# Computed density and band gap of crystals that contain hafnium

Calculated density and band gap for 10 crystals that contain hafnium are given in the table. The calculations used SCAN as implemented in GPAW.

| crystal | density (g/cm³) | band gap (eV) |
|---|---|---|
| HfIr3 (Cu3Au type) | 21.086 | 0.0 |
| Hf2TaCN2 (Pm) | 14.080 | 0.0 |
| HfRh3 (Cu3Au type) | 13.585 | 0.0 |
| HfIrSb (half-Heusler) | 13.494 | 1.2 |
| ZrHf2CN2 (Pm) | 11.314 | 0.0 |
| LuZrHf2 (Pmm2) | 11.171 | 0.0 |
| ZrHf (CsCl type) | 10.196 | 0.0 |
| HfSiO4 (Cmmm) | 7.390 | 2.5 |
| Sr2HfRuO6 (I4/m) | 7.129 | 0.0 |
| HfAl3 (Cu3Au type) | 6.479 | 0.0 |

- At the upper end of the density values is HfIr3 with 21.086 g/cm³. At the lower end is HfAl3 with 6.479 g/cm³.
- In this set of crystals, the density and the band gap do not appear to be related in any clear way.
- Although the density is almost identical for HfRh3 (13.585 g/cm³) and HfIrSb (13.494 g/cm³), the band gap differs markedly: 0.0 eV against 1.2 eV.